**Crystals of space group C2/m and their density of states near the Fermi level and net spin moment per atom**

We look at the density of states near the Fermi level and net spin moment per atom of 16 crystals of space group C2/m. The numbers are calculated, not measured. The method is PBE, and the program is FLEUR. The crystal structures were relaxed beforehand with PBEsol.

| crystal | DOS within 0.2 eV of the Fermi level (states/eV per atom) | net moment per atom (μB) |
|---|---|---|
| CoIr2Ru3 | 1.036 | 0.10 |
| VBiTe4 | 0.828 | 0.22 |
| Ga6FeMo | 0.524 | 0.27 |
| Co2Rh3Ru | 1.431 | 0.48 |
| CoPt2Rh | 1.385 | 0.77 |
| CoPd2Rh | 1.272 | 0.87 |
| ZrMnAu | 0.802 | 0.96 |
| Co2Cu | 0.879 | 1.05 |
| Co2PdPt | 1.040 | 1.06 |
| MnFeCo2Ni4 | 1.010 | 1.32 |
| Co6Pd | 1.028 | 1.48 |
| Fe2PdPt | 0.798 | 1.57 |
| Fe4Ni3Pt | 0.601 | 1.60 |
| Fe4Ni3 | 1.036 | 1.67 |
| FeCo2 | 0.883 | 1.88 |
| Fe6Ru | 0.975 | 2.01 |

Compare the density of states near the Fermi level with the net spin moment per atom. No clear pattern connects the two in this table. The 7 crystals that contain iron have a mean net spin moment per atom of 1.47 μB. The others have a mean of 0.78 μB. The net spin moment per atom is largest for Fe6Ru (2.01 μB). It is smallest for CoIr2Ru3 (0.10 μB).